For 8 crystals of the ReO3 type that contain nitrogen, the lattice parameter a and density were calculated with PBE using VASP, and the results are collected in the following table.

| crystal | a (Å) | density (g/cm³) |
|---|---|---|
| Rb3N | 5.93 | 2.2 |
| B3N | 3.24 | 2.3 |
| Al3N | 4.01 | 2.5 |
| Cs3N | 6.20 | 2.9 |
| Cu3N | 3.83 | 6.0 |
| Ho3N | 4.79 | 7.7 |
| Hf3N | 4.39 | 10.8 |
| Ta3N | 4.20 | 12.5 |

With 6.20 Å, Cs3N shows the largest lattice parameter a of the set, whereas B3N, at 3.24 Å, shows the smallest lattice parameter a. Here, density and lattice parameter a vary without any clear connection between them.